# Calculated refractive index, birefringence and minimum direct gap for crystals that contain gold

Below are the refractive index, birefringence and minimum direct gap of 6 crystals that contain gold. All values were calculated with r2SCAN in the unnamed plane-wave code.

<table>
<tr><th>crystal</th><th>structure</th><th>long-wavelength refractive index</th><th>birefringence, extraordinary less ordinary index</th><th>minimum direct gap (eV)</th></tr>
<tr><td>AlAuS2</td><td>P6_3/mmc</td><td>2.649</td><td>0.363</td><td>2.2</td></tr>
<tr><td>Ca2AuBrO2</td><td>R-3m</td><td>2.008</td><td>-0.039</td><td>3.3</td></tr>
<tr><td>YAuO2</td><td>P6_3/mmc</td><td>2.262</td><td>-0.105</td><td>3.1</td></tr>
<tr><td>YAuO2</td><td>R-3m</td><td>2.263</td><td>-0.108</td><td>3.0</td></tr>
<tr><td>Mg2GaAuS4</td><td>I-42m</td><td>2.339</td><td>-0.150</td><td>2.0</td></tr>
<tr><td>Cs4Au6S5</td><td>P31m</td><td>2.034</td><td>-0.251</td><td>2.6</td></tr>
</table>

The minimum direct gap of Ca2AuBrO2, 3.3 eV, is the largest value in the table, and that of Mg2GaAuS4, 2.0 eV, is the smallest. Crystals with a higher refractive index mostly have a smaller minimum direct gap. The tendency does not hold for AlAuS2 and Mg2GaAuS4. Although the refractive index of AlAuS2 is higher (2.649 against 2.339), its minimum direct gap is larger (2.2 eV against 2.0 eV). The 3 crystals that contain sulfur have a mean minimum direct gap of 2.3 eV, while the others have one of 3.1 eV.